### Crystals that contain aluminium: mean nearest-neighbour distance and longitudinal speed of sound

The table below lists the mean nearest-neighbour distance and longitudinal speed of sound of 12 crystals that contain aluminium, all calculated with MACE-MPA-0 in MACE 0.3.16.

```
crystal             mean nearest-neighbour distance (Å)  longitudinal speed of sound (km/s)
SrAl2SnO6 (P4/mmm)                                2.034                                 6.5
Al8CoNi7 (Pmmm)                                   2.489                                 6.8
NbAlC2 (P4/mmm)                                   2.214                                 8.0
Al2Ga3InP6 (C2)                                   2.399                                 6.2
AlGa3P2N2 (Pm)                                    2.083                                 5.8
Al2In4Sb3P3 (P3m1)                                2.593                                 4.3
NbAlO4 (Pmn2_1)                                   1.881                                 6.9
Al4GeSb2Te (I-42m)                                2.569                                 4.6
AlGa2Sb2As (Imm2)                                 2.594                                 4.3
Al2InP2N (Pm)                                     2.163                                 6.2
Al3InSb2As2 (Amm2)                                2.574                                 4.5
LuAlGa2O6 (R3)                                    1.951                                 6.3
```

Averaged over the 4 crystals that contain antimony, the longitudinal speed of sound is 4.4 km/s, compared with 6.6 km/s for the rest. The longitudinal speed of sound and the mean nearest-neighbour distance broadly move in opposite directions here, with a higher longitudinal speed of sound typically paired with a smaller mean nearest-neighbour distance. The tendency does not hold for Al8CoNi7 and AlGa3P2N2. Although the longitudinal speed of sound of Al8CoNi7 is higher (6.8 km/s against 5.8 km/s), its mean nearest-neighbour distance is larger than that of AlGa3P2N2 (2.489 Å against 2.083 Å). Likewise, NbAlC2 has a higher longitudinal speed of sound than LuAlGa2O6, with 8.0 km/s against 6.3 km/s, and still its mean nearest-neighbour distance of 2.214 Å is larger than the 1.951 Å found for LuAlGa2O6.